We report calculated maximum gap near the Fermi level, distance to the site's neighbours and change in volume per atom for 10 point defects in crystals that contain aluminium. Calculations used HISS in the unnamed plane-wave code.

| crystal | crystal structure | defect | max. gap near the Fermi level (eV) | mean distance to neighbours (Å) | change in volume (%) |
|---|---|---|---|---|---|
| AlP | zinc blende | 12.5% Br | 1.52 | 2.9620 | 3.92 |
| YAlO3 | Pnma | 4.17% P | 3.38 | 2.2055 | 4.46 |
| MgAl2O4 | Cmcm | As-doped, cell of 70 atoms | 6.14 | 2.0815 | 2.01 |
| NbAlO4 | C2/m | 16.7% Ga | 6.04 | 1.9618 | 0.94 |
| AlN | wurtzite | Sb-doped, cell of 72 atoms | 3.69 | 2.2126 | 1.64 |
| BaLaAlS4 | P2_1/m | Sc-doped, cell of 28 atoms | 3.10 | 2.6825 | -1.59 |
| AlAgO2 | Pna2_1 | Zn-doped, cell of 32 atoms | 1.49 | 1.9462 | 0.61 |
| AlGaPN | Pmn2_1 | 12.5% Mn | 0.52 | 2.0196 | -0.28 |
| ZnAl2O4 | spinel | Se-doped, cell of 28 atoms | 4.71 | 2.2970 | 6.07 |
| Al2Ru | Fddd | Ga-doped, cell of 48 atoms | 0.76 | 2.6303 | 0.03 |

Among the listed crystals, distance to the site's neighbours is largest for AlP with 12.5% Br (2.9620 Å) and smallest for Zn-doped AlAgO2 (1.9462 Å). Distance to the site's neighbours and change in volume per atom show no systematic correlation here.